Formation energies across a set of crystals that contain nitrogen

For 10 crystals that contain nitrogen, the table gives the formation energies obtained from PBEsol calculations in GPAW. Unlike the other columns, the mean atomic mass comes from the formula rather than from the calculations.

| crystal | structure | mean atomic mass (u) | formation energy (eV/atom) |
|---|---|---|---|
| Ge5SnN8 | Pm | 42.42 | -0.05 |
| In4B4AsP3N4 | P3m1 | 45.40 | -0.17 |
| NbMoCN | P4/mmm | 53.72 | -0.49 |
| Al4As3N | Pmm2 | 43.34 | -0.49 |
| Zr4Al2CN | P-31m | 55.61 | -0.99 |
| Hf8Al4CN3 | P-3m1 | 99.37 | -1.06 |
| Hf2W2N5 | C2/m | 88.30 | -1.10 |
| HfN | wurtzite | 96.25 | -1.35 |
| Y3Te3N | P-62m | 94.79 | -1.43 |
| Zr4Hf2CN5 | P3m1 | 66.99 | -1.80 |

The highest formation energy in the table belongs to Ge5SnN8 (-0.05 eV/atom), the lowest to Zr4Hf2CN5 (-1.80 eV/atom). The mean atomic mass and the formation energy tend to move in opposite directions: crystals with a higher mean atomic mass mostly show a lower formation energy. The tendency does not hold for Hf8Al4CN3 and Zr4Hf2CN5. Of the two, Hf8Al4CN3 has the higher mean atomic mass (99.37 u against 66.99 u), while its formation energy is higher: -1.06 eV/atom against -1.80 eV/atom. Of the entries, 4 contain hafnium, and their mean formation energy is -1.33 eV/atom, compared with -0.60 eV/atom for the remaining crystals.